# Computed Young's modulus and density of crystals of three elements

Each row holds one of 13 crystals of three elements. The columns give the Young's modulus and density, calculated with PBEsol in the unnamed code.

| crystal | Young's modulus (GPa) | density (g/cm³) |
|---|---|---|
| Th3ScAs4 (Pm-3m) | 129 | 8.55 |
| VMo3N4 (P-6m2) | 537 | 8.61 |
| Mo3As2P (P-62c) | 306 | 8.50 |
| GaCuO2 (P6_3/mmc) | 167 | 6.30 |
| Mg2SnSe3 (Immm) | 84 | 4.95 |
| La3YO6 (Pm) | 104 | 6.52 |
| Nb2SiO (Imm2) | 215 | 7.04 |
| TiNb2Ru3 (P4/mmm) | 208 | 9.91 |
| Ba5SeS4 (C2/m) | 64 | 4.58 |
| LiMgBi (P4/nmm) | 52 | 5.85 |
| Al6SbAs5 (P3m1) | 94 | 3.82 |
| Y4ScAs5 (I4/m) | 134 | 5.60 |
| ThTiB4 (Cmmm) | 432 | 8.01 |

The density ranges from 3.82 g/cm³ for Al6SbAs5 to 9.91 g/cm³ for TiNb2Ru3. As a rule, a higher Young's modulus comes with a higher density. The trend is clear but not strict. Against the trend, the density of Nb2SiO is lower than that of Th3ScAs4, at 7.04 g/cm³ against 8.55 g/cm³. This holds although the Young's modulus of Nb2SiO is higher, at 215 GPa against 129 GPa.